For 14 films with (010) faces, the ionisation energy, electron affinity and minimum direct gap given in the table were obtained from r2SCAN calculations performed with VASP. All calculations were carried out on structures that had been relaxed beforehand using PBE.

```
crystal          crystal structure    film  ionisation energy (eV)  electron affinity (eV)  minimum direct gap (eV)
BaSeS(010)                      Cc   9.8 Å                    4.54                   3.001                    1.548
GeSnSb2Te5(010)                 Cm   6.2 Å                    4.62                   3.816                    0.808
GaIn2Sb2As(010)               Imm2   6.7 Å                    4.77                   4.590                    0.469
Sn2Sb2Se5(010)                  Cm  11.8 Å                    4.88                   3.753                    1.139
Al5GaSb6(010)                   Cm   6.6 Å                    5.05                   4.798                    0.429
CuSbSe2(010)                  Pnma   4.0 Å                    5.06                   4.332                    1.058
Ge3TeSeS(010)                   Cm   4.0 Å                    5.24                   4.133                    1.323
GaCuSeS(010)                    Cc   7.8 Å                    5.40                   3.967                    1.429
Al6SbAs4P(010)                  Cm  18.4 Å                    5.45                   4.324                    1.511
AlIn2As2P(010)                  Cm   4.2 Å                    5.63                   3.533                    2.143
GaAlN2(010)                     Cm   4.8 Å                    5.69                   3.725                    1.963
AlH3(010)                     Pnnm   7.4 Å                    7.34                   3.797                    3.547
HfSn3O8(010)                  Cmmm   6.9 Å                    8.00                   5.851                    2.145
GeSnO4(010)                 P2_1/c   9.4 Å                    8.44                   6.442                    1.997
```

The ionisation energy ranges from 4.54 eV for BaSeS(010) to 8.44 eV for GeSnO4(010). Across the table, the ionisation energy generally follows the minimum direct gap: where the minimum direct gap is larger, the ionisation energy is usually higher too. For BaSeS(010) and CuSbSe2(010) the tendency does not hold. With 1.548 eV, the minimum direct gap of BaSeS(010) is larger than the 1.058 eV of CuSbSe2(010), yet its ionisation energy, 4.54 eV, is lower than 5.06 eV.